Formation energy, estimated Vickers hardness and Debye temperature across crystals that contain germanium

What follows is a table of 10 crystals that contain germanium. The formation energy, estimated Vickers hardness and Debye temperature in it were calculated at the PET-OMat-S level with UPET 0.3.1.

| crystal | structure | formation energy (eV/atom) | estimated Vickers hardness (GPa) | elastic Debye temperature (K) |
|---|---|---|---|---|
| SiGe5C2 | P-42m | 0.495 | 8.89 | 438.4 |
| Si4Ge5Sn | Cm | 0.048 | 6.71 | 373.7 |
| Si14GeC | P-4m2 | 0.073 | 9.30 | 600.0 |
| Si2Ge2Sn | R3m | 0.098 | 6.08 | 346.1 |
| Si4Ge5Sn | I-4m2 | 0.056 | 6.62 | 371.5 |
| Si3Ge4Sn | P-43m | 0.067 | 6.59 | 364.6 |
| SiGeSn3 | Pm | 0.089 | 4.08 | 246.4 |
| Si4GeSn | P-1 | 0.062 | 7.11 | 416.4 |
| Ge4SnC | P3m1 | 0.519 | 4.07 | 267.3 |
| GeSn3C2 | P6_3mc | 0.720 | 5.33 | 291.4 |

As a rough rule, crystals with a higher Debye temperature here also tend to have a higher estimated Vickers hardness, though not in every case. Compare Ge4SnC with SiGeSn3. Although Ge4SnC has the higher Debye temperature, 267.3 K against 246.4 K, its estimated Vickers hardness of 4.07 GPa is lower than that of SiGeSn3, 4.08 GPa. Of all the entries, Ge4SnC has the lowest estimated Vickers hardness (4.07 GPa), while Si14GeC has the highest (9.30 GPa).